Densities of states near the Fermi level of crystals that contain tellurium

The values below are calculated, not measured. They give the densities of states near the Fermi level of 14 crystals that contain tellurium, from PBE runs in GPAW. The crystal structures were relaxed beforehand with PBEsol. The calculations do not give the mean atomic mass. We obtain it from the formula.

| crystal | DOS within 0.2 eV of the Fermi level (states/eV per atom) | mean atomic mass (u) |
|---|---|---|
| Cd3TeSeS (I4mm) | 0.15 | 96 |
| Zn3TeC (P3m1) | 0.19 | 67 |
| YAg2Te2F (Cmmm) | 0.22 | 96 |
| ZnTe (NiAs type) | 0.27 | 96 |
| CoPb2TeSe2 (P3m1) | 0.37 | 126 |
| CdTe (rock salt) | 0.40 | 120 |
| CsLaTi2Te6 (P-6m2) | 0.52 | 113 |
| PdPtTe2 (P-3m1) | 0.52 | 139 |
| La2NiSiTe6 (P4/mmm) | 0.55 | 113 |
| NiTe (P6_3/mmc) | 0.59 | 93 |
| NbTeO (Pmn2_1) | 0.64 | 79 |
| Nb2Te5 (Cmmm) | 0.71 | 118 |
| Sc6GaTe2 (P-62m) | 1.18 | 66 |
| FeTe (NiAs type) | 1.22 | 92 |

We see no clear link between the mean atomic mass and the density of states near the Fermi level in these data. FeTe has the highest density of states near the Fermi level in the table, 1.22 states/eV per atom. Cd3TeSeS has the lowest, 0.15 states/eV per atom. Zn3TeC and Sc6GaTe2 have nearly the same mean atomic mass: 67 u and 66 u. Their density of states near the Fermi level differs clearly, 0.19 states/eV per atom against 1.18 states/eV per atom.